The table below lists the band gap and formation energy of 8 crystals that contain hydrogen. I calculated all values with PBE in SIESTA.

```
crystal      structure  band gap (eV)  formation energy (eV/atom)
NaLiH4Cl2O2       Cmcm            5.3                      -1.495
CsAsH2O4        P2_1/m            3.8                      -1.325
GaHO2           Pmn2_1            2.9                      -1.544
Li2PtH4         I4/mmm            1.9                      -0.472
Sr2PH             P3m1            1.9                      -0.926
BaCdFeH6         F-43m            1.5                      -0.224
NaAgPdH4      P4_2/mmc            1.1                      -0.076
CoH2SeO5          C2/c            0.3                      -0.714
```

I find the highest formation energy for NaAgPdH4, -0.076 eV/atom, and the lowest for GaHO2, -1.544 eV/atom. As a tendency, the formation energy falls as the band gap rises in this table. BaCdFeH6 and CoH2SeO5 go against this: with 1.5 eV against 0.3 eV, BaCdFeH6 has the larger band gap, while its formation energy (-0.224 eV/atom) is higher than that of CoH2SeO5 (-0.714 eV/atom). If I take the 4 crystals that contain oxygen, their formation energies average -1.270 eV/atom. For the rest of the table the average is -0.424 eV/atom.